## Computed density and volume per atom across crystals of two elements

Runs with vdW-DF3-opt2 in Quantum ESPRESSO 7.5 give the density and volume per atom of 8 crystals of two elements shown below.

| crystal | structure | density (g/cm³) | volume per atom (Å³) |
|---|---|---|---|
| SnS2 | P4_2/nmc | 3.962 | 25.54 |
| Ti3C2 | P-3m1 | 4.679 | 11.90 |
| InSe | P-6m2 | 5.430 | 29.63 |
| V3B2 | P4/mbm | 5.955 | 9.73 |
| ZrO2 | Pca2_1 | 6.003 | 11.36 |
| HgSe | zinc blende | 7.760 | 29.91 |
| HfSe2 | P2_1/c | 8.173 | 22.79 |
| NbMo | Cmmm | 9.514 | 16.48 |

The table shows no consistent connection between volume per atom and density. Density equals the mean atomic mass divided by the volume per atom. With mass in u and volume in Å³, multiplying by 1.6605 gives g/cm³. At the top in volume per atom stands HgSe with 29.91 Å³, at the bottom V3B2 with 9.73 Å³. Compare InSe and HgSe. Their volumes per atom nearly match at 29.63 Å³ and 29.91 Å³, while their densities stand clearly apart at 5.430 g/cm³ and 7.760 g/cm³.